The table lists the elastic constant C44 and elastic constant C11 of 10 crystals of two elements, which we calculate with PBEsol in VASP. We take the mean atomic mass from the formula, not from the calculations.

| crystal | C44 (GPa) | mean atomic mass (u) | C11 (GPa) |
|---|---|---|---|
| Ni3Ru (Cu3Au type) | 152.26 | 69 | 347.65 |
| VO2 (P4_2/mnm) | 134.42 | 28 | 328.64 |
| TiBe (CsCl type) | 119.36 | 28 | 185.13 |
| AlPd3 (Cu3Au type) | 96.58 | 87 | 237.28 |
| Lu2O3 (P-4m2) | 26.70 | 80 | 206.00 |
| SnS (WC type) | 21.49 | 75 | 51.30 |
| BeCl2 (P3_121) | 19.20 | 27 | 31.29 |
| ScF3 (ReO3 type) | 17.95 | 25 | 255.02 |
| HgSe2 (Pa-3) | 14.44 | 120 | 48.77 |
| HgS (P6_3mc) | 13.28 | 116 | 82.78 |

The elastic constant C11 is highest for Ni3Ru, at 347.65 GPa, and lowest for BeCl2, at 31.29 GPa. In most cases, a higher elastic constant C11 goes with a higher elastic constant C44. The tendency does not hold for ScF3 and TiBe. Although ScF3 has the higher elastic constant C11 of the two, 255.02 GPa against 185.13 GPa, its elastic constant C44 of 17.95 GPa is lower than the 119.36 GPa of TiBe. A second exception involves HgS and BeCl2: HgS has the higher elastic constant C11 (82.78 GPa against 31.29 GPa), yet its elastic constant C44 is lower than that of BeCl2 (13.28 GPa against 19.20 GPa).